Values of maximum gap near the Fermi level and substitution energy for 14 point defects in crystals that contain silicon are given below. They were computed with Quantum ESPRESSO using PBE.

```
crystal        crystal structure                      defect  max. gap near the Fermi level (eV)  substitution energy (eV)
Al2Ga2SiO8                    Cm  Ge-doped, cell of 26 atoms                               2.250                     5.505
Si3GeSn2N8                    Pm  Sb-doped, cell of 28 atoms                               1.052                     4.956
Si3N4                       P31c   S-doped, cell of 28 atoms                               2.345                     4.927
Zn2SiO4                    I-42d  Au-doped, cell of 28 atoms                               1.481                     4.571
SiGeSnN4                      Pm  Bi-doped, cell of 28 atoms                               0.538                     3.969
Si2N2O                    Cmc2_1   C-doped, cell of 40 atoms                               3.394                     3.477
Si3Ge3N8                    R-3m   C-doped, cell of 28 atoms                               1.132                     3.116
Si2GeN4                   P2_1/m   C-doped, cell of 28 atoms                               2.363                     2.906
Si5GeN8                      I-4   C-doped, cell of 28 atoms                               2.002                     2.757
SiC                     wurtzite  Al-doped, cell of 36 atoms                               2.271                     1.584
Si3Ge                       R-3m  Sb-doped, cell of 32 atoms                               0.479                     1.031
SiGe2SnO8                   Cmm2  Ga-doped, cell of 24 atoms                               1.664                     0.855
Si5Sn                       P2/m  Sb-doped, cell of 24 atoms                               0.202                     0.403
Na2AlInSi4O12                 C2  Li-doped, cell of 40 atoms                               4.255                    -0.164
```

- Maximum gap near the Fermi level ranges from 0.202 eV for Sb-doped Si5Sn to 4.255 eV for Li-doped Na2AlInSi4O12.
- The values of maximum gap near the Fermi level give no clear indication of substitution energy here.
- Ge-doped Al2Ga2SiO8 and Al-doped SiC have nearly the same maximum gap near the Fermi level (2.250 eV and 2.271 eV) but clearly different substitution energy (5.505 eV and 1.584 eV).

The defect energies assume neutral defects and exchange of atoms with the pure elements.